## Data brief on point defects in crystals that contain indium: distance to the site's neighbours, substitution energy, density of states near the Fermi level and change in volume per atom

I ran PBEsol calculations in Quantum ESPRESSO on 6 point defects in crystals that contain indium, and the table below collects their distance to the site's neighbours, substitution energy, density of states near the Fermi level and change in volume per atom.

```
crystal    crystal structure                      defect  mean distance to neighbours (Å)  substitution energy (eV)  DOS within 0.4 eV of the Fermi level (states/eV per atom)  change in volume (%)
LiInAg2              Heusler  Sn-doped, cell of 32 atoms                             2.89                      1.00                                                      0.278                 2.572
LaInAu                 P-62m  Cu-doped, cell of 27 atoms                             2.92                      0.96                                                      0.563                -0.751
AlIn2SbP2               P3m1  Te-doped, cell of 24 atoms                             2.82                      0.82                                                      0.179                 3.259
SrAl2InAs               P3m1  Sb-doped, cell of 30 atoms                             2.83                      0.41                                                      0.370                 1.528
InPd5As               P4/mmm  Pt-doped, cell of 28 atoms                             2.83                      0.18                                                      0.217                 0.099
In2BP2N                 P3m1  Si-doped, cell of 24 atoms                             1.76                     -0.46                                                      0.173                 3.778
```

As a rule, the distance to the site's neighbours is larger where the density of states near the Fermi level is higher, with some exceptions. I note an exception in Sb-doped SrAl2InAs and Sn-doped LiInAg2. The density of states near the Fermi level is 0.370 states/eV per atom for Sb-doped SrAl2InAs and 0.278 states/eV per atom for Sn-doped LiInAg2, and the distance to the site's neighbours is 2.83 Å and 2.89 Å, so the distance to the site's neighbours of Sb-doped SrAl2InAs is smaller. For distance to the site's neighbours, the range runs from 1.76 Å for Si-doped In2BP2N up to 2.92 Å for Cu-doped LaInAu. The defects carry no charge, and atoms are exchanged with the pure elements in the energies given.